Volume per atom and lattice parameter b for a set of crystals of space group Cm

Here you will find 7 crystals of space group Cm, each with its volume per atom and lattice parameter b. None of these values are measured. They come from rSCAN calculations run in GPAW.

| crystal | volume per atom (Å³) | b (Å) |
|---|---|---|
| Ga2AsP | 21.7 | 3.9440 |
| Ga4P3N | 18.1 | 3.7076 |
| Cu6SeS5 | 17.2 | 3.7710 |
| Al2AsP | 21.6 | 3.9415 |
| Cu6SeO5 | 12.2 | 2.9256 |
| ScAl2GaO6 | 10.6 | 3.0545 |
| LuAl2GaO6 | 11.2 | 3.1182 |

Ga2AsP has the largest volume per atom in the table, at 21.7 Å³. The smallest volume per atom belongs to ScAl2GaO6, at 10.6 Å³. As a rule, the lattice parameter b is larger where the volume per atom is larger. This is a tendency, not a strict law. Ga4P3N and Cu6SeS5 are an example where the tendency fails: the volume per atom of Ga4P3N is larger (18.1 Å³ against 17.2 Å³), and still its lattice parameter b, 3.7076 Å, is smaller than the 3.7710 Å found for Cu6SeS5.